# Tabulated Fermi velocity and density of states near the Fermi level of crystals of space group C2/m

The table below lists the Fermi velocity and density of states near the Fermi level of 6 crystals of space group C2/m, as calculated with RPBE in SIESTA. The calculations were performed on structures that had been relaxed beforehand with PBEsol. The mean atomic mass is not a calculated result. It follows directly from the chemical formula.

| crystal | mean atomic mass (u) | mean Fermi velocity (×10⁵ m/s) | DOS within 0.2 eV of the Fermi level (states/eV per atom) |
|---|---|---|---|
| MgCuS2 | 38.0 | 4.433 | 0.429 |
| NiCu2Pt | 95.2 | 4.589 | 0.605 |
| Cu2PtRh | 106.3 | 3.852 | 0.948 |
| Cu2AgPt | 107.5 | 7.378 | 0.352 |
| CoIr | 125.6 | 3.559 | 1.266 |
| Au3Pt | 196.5 | 7.835 | 0.386 |

- The data indicate that Fermi velocity and density of states near the Fermi level tend to move in opposite directions. A higher Fermi velocity is mostly accompanied by a lower density of states near the Fermi level.
- One exception is NiCu2Pt, compared with MgCuS2. Although the Fermi velocity of NiCu2Pt is higher (4.589 ×10⁵ m/s against 4.433 ×10⁵ m/s), its density of states near the Fermi level (0.605 states/eV per atom) is higher than that of MgCuS2 (0.429 states/eV per atom).
- The highest density of states near the Fermi level in the table belongs to CoIr (1.266 states/eV per atom). The lowest belongs to Cu2AgPt (0.352 states/eV per atom).